**Crystals of space group R-3m, calculated formation energy and volume per atom**

This table gives 15 crystals of space group R-3m with their formation energy and volume per atom, calculated in GPAW with LDA. Mean atomic mass is not a calculated result. It follows from the formula.

| crystal | formation energy (eV/atom) | volume per atom (Å³) | mean atomic mass (u) |
|---|---|---|---|
| CsICl2 | -1.445 | 31.2 | 83 |
| TaS2 | -1.211 | 18.5 | 82 |
| GaS | -0.720 | 20.8 | 51 |
| BaPb3 | -0.461 | 31.3 | 190 |
| Sn2TeSe | -0.349 | 27.7 | 111 |
| VMoC2 | -0.244 | 9.3 | 43 |
| Bi2Te3 | -0.207 | 32.5 | 160 |
| Al2SbP | -0.190 | 18.9 | 52 |
| Ta2NiRuSi2 | -0.138 | 15.8 | 96 |
| Mg2Cu3Ag | -0.121 | 14.5 | 58 |
| LiZn | -0.102 | 13.5 | 36 |
| AsP3 | 0.004 | 16.8 | 42 |
| Ga4Ge | 0.142 | 22.6 | 70 |
| SiB4 | 0.247 | 8.9 | 14 |
| GeB4 | 0.306 | 9.3 | 23 |

Mean atomic mass tends to be higher where volume per atom is larger. One exception: the volume per atom of GaS is larger than that of Ta2NiRuSi2, 20.8 Å³ against 15.8 Å³, yet its mean atomic mass, 51 u, is lower than 96 u. Likewise, AsP3 has a larger volume per atom than Mg2Cu3Ag (16.8 Å³ vs. 14.5 Å³) but a lower mean atomic mass (42 u vs. 58 u).